## Crystals of space group Cmcm: densities

The table lists the densities of 7 crystals of space group Cmcm, calculated with PBEsol in the unnamed code. No calculation is needed for the mean atomic mass: the formula gives it.

```
crystal  mean atomic mass (u)  density (g/cm³)
CuI                     95.22              5.9
HfSi2                   78.22              8.2
ZrSi2                   49.13              5.0
Tl                     204.38             11.8
Bi                     208.98             10.5
TiSi2                   34.68              4.1
Ag                     107.87             10.7
```

Of all entries, Tl has the highest density, at 11.8 g/cm³, while TiSi2 has the lowest, at 4.1 g/cm³. In most pairs of crystals, the one with the higher mean atomic mass also has the higher density. The trend fails for CuI against HfSi2. With the higher mean atomic mass (95.22 u against 78.22 u), CuI has the lower density (5.9 g/cm³ against 8.2 g/cm³). The lower density of CuI comes from its larger volume per atom, 26.9 Å³ against 15.9 Å³ for HfSi2. This outweighs its heavier atoms. The 3 crystals that contain silicon average 5.8 g/cm³ in density, the others 9.7 g/cm³.